Calculated band gap on the k-point mesh, volume per atom and maximum atomic spin moment of crystals that contain silver

Calculations with PBE+U in VASP gave the band gap on the k-point mesh, volume per atom and maximum atomic spin moment of 14 crystals that contain silver, which are listed in the table. Gaps under 0.1 eV are given as zero.

```
crystal	gap on the k-point mesh (eV)	volume per atom (Å³)	max. spin moment of an atom (μB)
GdNiAg12 (Fm-3c)	0.00	19.34	7.0
Na11Fe2Ag3O9 (P3)	1.18	17.44	4.2
Mn3AgO2F6 (P2_1/c)	0.26	13.07	4.1
VMn3Ag4O8 (P2/m)	0.00	13.08	4.0
ZrMnAgO4 (Imma)	0.65	13.49	3.9
MnAg3As2O8 (C2/c)	0.77	13.59	3.9
MnAgMo2O8 (P2/c)	0.48	12.37	3.9
Mn3CoAg2O8 (R3m)	0.43	11.79	3.4
RbMnAgO3 (Pna2_1)	0.29	16.98	3.2
NaMnAgF6 (P4_2nm)	0.94	14.65	3.1
Rb2CrAg3O4 (Ibam)	0.00	20.67	2.0
TiV2Ag6F18 (P1)	1.36	16.42	1.0
VAgTe3O12 (P2)	0.00	13.55	0.0
V3AgO8 (P2_1/m)	1.16	13.25	0.0
```

The band gap on the k-point mesh and the maximum atomic spin moment showed no evident connection across these crystals.